The table below lists the distance to the site's neighbours, change in volume per atom and gap between filled and empty levels of 13 tellurium-doped crystals that contain sulfur, all calculated with PBE+D3(BJ) in VASP 6.6.1.

| crystal | crystal structure | defect | mean distance to neighbours (Å) | change in volume (%) | gap between filled and empty levels (eV) |
|---|---|---|---|---|---|
| Al8Se7S | P3m1 | Te-doped, cell of 64 atoms | 2.62 | 0.815 | 1.15 |
| Sb2SeSI2 | Pmc2_1 | Te-doped, cell of 24 atoms | 2.91 | 1.792 | 1.15 |
| Ga3InSe2S2 | P3m1 | Te-doped, cell of 32 atoms | 2.64 | 2.780 | 0.90 |
| WSeS | R3m | Te-doped, cell of 36 atoms | 2.70 | 2.296 | 0.85 |
| SnSeS | Cm | Te-doped, cell of 27 atoms | 2.89 | 1.441 | 0.61 |
| PtSnS4 | P2/m | Te-doped, cell of 24 atoms | 2.80 | 2.828 | 0.56 |
| ZrS2 | CdI2 type | Te-doped, cell of 27 atoms | 2.88 | 2.565 | 0.45 |
| ZrHfSeS3 | P3m1 | Te-doped, cell of 24 atoms | 2.88 | 3.117 | 0.40 |
| Sn4Se7S | P3m1 | Te-doped, cell of 36 atoms | 2.90 | 0.875 | 0.34 |
| Hf4Se7S | Cm | Te-doped, cell of 24 atoms | 2.88 | 1.622 | 0.24 |
| ZrHfSe3S | P3m1 | Te-doped, cell of 24 atoms | 2.86 | 1.440 | 0.04 |
| Hf2Sn2Se5S3 | Pm | Te-doped, cell of 24 atoms | 2.90 | 1.641 | 0.00 |
| PtSn2Se2S4 | P3m1 | Te-doped, cell of 36 atoms | 2.62 | 0.876 | 0.00 |

I don't see any clear relation between the change in volume per atom and the gap between filled and empty levels in this table. Te-doped SnSeS and Te-doped ZrHfSe3S have nearly the same change in volume per atom (1.441 % and 1.440 %), but clearly different values of gap between filled and empty levels: 0.61 eV and 0.04 eV.